# Mean nearest-neighbour distance, band gap and maximum zone-centre phonon frequency without LO shift of crystals of space group P4/mmm that contain chlorine

Calculated values (PBEsol, GPAW 26.7.0) of the mean nearest-neighbour distance, band gap and maximum zone-centre phonon frequency without LO shift for 7 crystals of space group P4/mmm that contain chlorine follow.

| crystal | mean nearest-neighbour distance (Å) | band gap (eV) | max. phonon at Γ, no LO shift (cm⁻¹) |
|---|---|---|---|
| NaLiCl2 | 2.68 | 5.473 | 247.6 |
| Cs2PdCl4 | 2.64 | 1.753 | 325.8 |
| RbAgCl2 | 2.99 | 1.309 | 233.4 |
| LiCuCl2 | 2.74 | 1.338 | 246.4 |
| Sr2SbCl | 2.99 | 0.000 | 249.2 |
| KAgCl2 | 2.88 | 1.233 | 253.2 |
| NaAgCl2 | 2.74 | 1.131 | 215.7 |

Crystals with a larger mean nearest-neighbour distance mostly have a smaller band gap. RbAgCl2 and NaAgCl2 do not fit. The mean nearest-neighbour distance is larger for RbAgCl2 (2.99 Å against 2.74 Å), while the band gap of RbAgCl2 is larger (1.309 eV against 1.131 eV). Down the group, mean nearest-neighbour distance rises at each step: NaAgCl2 2.74 Å, KAgCl2 2.88 Å, RbAgCl2 2.99 Å.

Band gaps from PBEsol are usually smaller than measured ones.